# Nickel-doped crystals that contain oxygen: calculated gap between filled and empty levels and substitution energy

Listed below are gap between filled and empty levels and substitution energy for 10 nickel-doped crystals that contain oxygen. None of the values is measured, since all come from PBE calculations in VASP.

| crystal | crystal structure | defect | gap between filled and empty levels (eV) | substitution energy (eV) |
|---|---|---|---|---|
| Li2TaNbO6 | R3 | Ni-doped, cell of 40 atoms | 0.00 | 4.221 |
| LaCrO3 | R-3c | Ni-doped, cell of 30 atoms | 0.00 | 3.113 |
| Zn5CdO6 | Pmm2 | Ni-doped, cell of 24 atoms | 0.00 | 2.116 |
| TiFeO3 | R3c | Ni-doped, cell of 40 atoms | 0.03 | 0.480 |
| SrMn2O4 | I4_1/a | Ni-doped, cell of 28 atoms | 0.07 | 2.317 |
| Ba2TiSnO6 | Fm-3m | Ni-doped, cell of 40 atoms | 0.08 | 4.222 |
| MgZn2O3 | Cmc2_1 | Ni-doped, cell of 24 atoms | 0.23 | 2.233 |
| CoCO3 | R-3c | Ni-doped, cell of 40 atoms | 0.47 | −0.077 |
| Sr2ZrTiO6 | I4/m | Ni-doped, cell of 40 atoms | 0.68 | 7.962 |
| SrSnO3 | cubic perovskite | Ni-doped, cell of 40 atoms | 0.75 | 3.803 |

No systematic trend links the gap between filled and empty levels to the substitution energy in this set. Averaged over the 3 crystals that contain strontium, the gap between filled and empty levels is 0.50 eV. For the rest of the table the mean is 0.12 eV. The defect energies assume exchange of atoms with the pure elements. The defects themselves are neutral.